Point defects in crystals that contain nitrogen and their calculated maximum atomic spin moment and distance to the site's neighbours

Collected here are the maximum atomic spin moment and distance to the site's neighbours of 6 point defects in crystals that contain nitrogen. None of the values is taken from experiment, since each was obtained in an LDA calculation with GPAW.

| crystal | crystal structure | defect | max. spin moment of an atom (μB) | mean distance to neighbours (Å) |
|---|---|---|---|---|
| AlBN2 | – | Si-doped, sheet, cell of 32 atoms | 0.1 | 1.74 |
| BN | – | Ge-doped, sheet, cell of 32 atoms | 0.2 | 1.81 |
| Ge3N4 | P31c | C-doped, cell of 28 atoms | 0.2 | 1.89 |
| Al3BN4 | P-43m | Co-doped, cell of 32 atoms | 2.5 | 1.92 |
| MgGeN2 | Pna2_1 | C-doped, cell of 32 atoms | 0.2 | 2.02 |
| ZrN | rock salt | 12.5% V | 0.8 | 2.20 |

On the whole, the maximum atomic spin moment is larger where the distance to the site's neighbours is larger, even if not every pair of crystals follows this pattern. An exception to the trend appears when C-doped MgGeN2 is compared with Co-doped Al3BN4. The distance to the site's neighbours of C-doped MgGeN2, 2.02 Å, is larger than that of Co-doped Al3BN4, 1.92 Å, and still its maximum atomic spin moment is smaller, 0.2 μB against 2.5 μB.